For 19 point defects in crystals that contain aluminium, the table gives the density of states near the Fermi level, change in volume per atom and substitution energy. These are calculated values, obtained with HSE06 in the unnamed plane-wave code.

\begin{tabular}{lrrrrr}
\hline
crystal & crystal structure & defect & DOS within 0.4 eV of the Fermi level (states/eV per atom) & change in volume (\%) & substitution energy (eV) \\
\hline
AlRu & CsCl type & Ir-doped, cell of 32 atoms & 0.513 & 0.667 & 1.8 \\
TiAl3 & Cu3Au type & Hf-doped, cell of 32 atoms & 0.435 & 1.178 & 0.1 \\
AlNi & CsCl type & Hf-doped, cell of 32 atoms & 0.379 & 4.615 & 3.2 \\
Sr2AlGa3Au4 & C222 & Ag-doped, cell of 30 atoms & 0.352 & 0.202 & 1.0 \\
TiAlCu2 & Heusler & Si-doped, cell of 32 atoms & 0.342 & -0.632 & 0.6 \\
Ti2AlN & P6\_3/mmc & Bi-doped, cell of 32 atoms & 0.339 & 4.190 & 5.6 \\
Ti2AlC & P6\_3/mmc & N-doped, cell of 32 atoms & 0.273 & -0.742 & -1.9 \\
Ti5Al2C3 & R-3m & Zn-doped, cell of 40 atoms & 0.269 & 0.086 & 0.8 \\
Al6CoRh2Ru3 & Cmmm & Ni-doped, cell of 48 atoms & 0.268 & 0.200 & -0.9 \\
AlCo & CsCl type & In-doped, cell of 32 atoms & 0.252 & 2.160 & 2.5 \\
AlRh & CsCl type & Pt-doped, cell of 32 atoms & 0.252 & 0.584 & 0.8 \\
AlCo2Si2 & P-3m1 & Cd-doped, cell of 45 atoms & 0.251 & 1.497 & 2.9 \\
MnAl12 & Im-3 & In-doped, cell of 26 atoms & 0.238 & 1.939 & 0.7 \\
AlGa8Ni6 & R-3 & Ge-doped, cell of 30 atoms & 0.216 & -0.096 & 0.4 \\
Al3Cu2 & P-3m1 & Ni-doped, cell of 30 atoms & 0.215 & -0.767 & -1.6 \\
AlAs & NiAs type & Cd-doped, cell of 48 atoms & 0.207 & 1.215 & 1.4 \\
AlCuPt2 & P4/mmm & Si-doped, cell of 32 atoms & 0.174 & -0.237 & 1.2 \\
Al2GaCo3 & P4/mmm & Cu-doped, cell of 24 atoms & 0.155 & -0.393 & 0.9 \\
NbAlRu2 & Heusler & Ga-doped, cell of 32 atoms & 0.025 & 0.042 & 0.6 \\
\hline
\end{tabular}

The highest substitution energy in the table belongs to Bi-doped Ti2AlN, at 5.6 eV. At the other end, N-doped Ti2AlC has the lowest substitution energy, at -1.9 eV. The substitution energy mostly follows the change in volume per atom. Crystals whose change in volume per atom is larger generally show a higher substitution energy. Hf-doped TiAl3 runs against this trend. Its change in volume per atom is larger than that of Si-doped AlCuPt2 (1.178 % against -0.237 %), yet its substitution energy is lower (0.1 eV against 1.2 eV).

All defects here carry no charge. Their energies refer to atoms exchanged with the pure elements.